Computed formation energy, longitudinal speed of sound and Poisson's ratio for crystals of 5 elements

Listed below are 15 crystals of 5 elements with their formation energy, longitudinal speed of sound and Poisson's ratio, all calculated with MACE-MPA-0 using MACE.

```
crystal                formation energy (eV/atom)  longitudinal speed of sound (km/s)  Poisson's ratio
CsRbCa2Y2Te6 (C2/m)                       -1.3516                                2.50            0.285
Al2In2SbAs2P (Pm)                         -0.2898                                4.59            0.312
Al8CoNiCu4Pt2 (Fmm2)                      -0.4885                                5.06            0.389
Ni2PdPtRu2Si3 (Amm2)                      -0.5440                                5.46            0.338
In12BiSb4AsP6 (Cm)                        -0.1246                                3.70            0.339
Li2HgSiTeSe3 (Cc)                         -0.6586                                3.03            0.313
ZrHfTiSiO8 (Imm2)                         -3.1906                                7.40            0.292
ScAlGa6In4N12 (Cm)                        -0.4352                                5.96            0.291
LiTiSnSbO6 (R3)                           -2.1028                                5.12            0.315
ZnBe3Cd2Te3Se3 (P31m)                     -0.5323                                4.20            0.294
Zn3CdSiSnO8 (R3m)                         -1.7263                                5.58            0.422
La3Y3TaNbSe14 (P1)                        -1.4734                                3.25            0.304
AlGa3In2As3P3 (Cm)                        -0.3477                                5.01            0.293
TaNb2VC2N2 (Pm)                           -0.6091                                7.16            0.344
CsRbAl2As2O7 (Imm2)                       -2.2678                                4.41            0.305
```

The formation energy ranges from -3.1906 eV/atom for ZrHfTiSiO8 to -0.1246 eV/atom for In12BiSb4AsP6. The formation energy and the longitudinal speed of sound appear unrelated across these crystals. For the 4 crystals that contain oxygen, the mean formation energy is -2.3219 eV/atom, against -0.6232 eV/atom for the rest.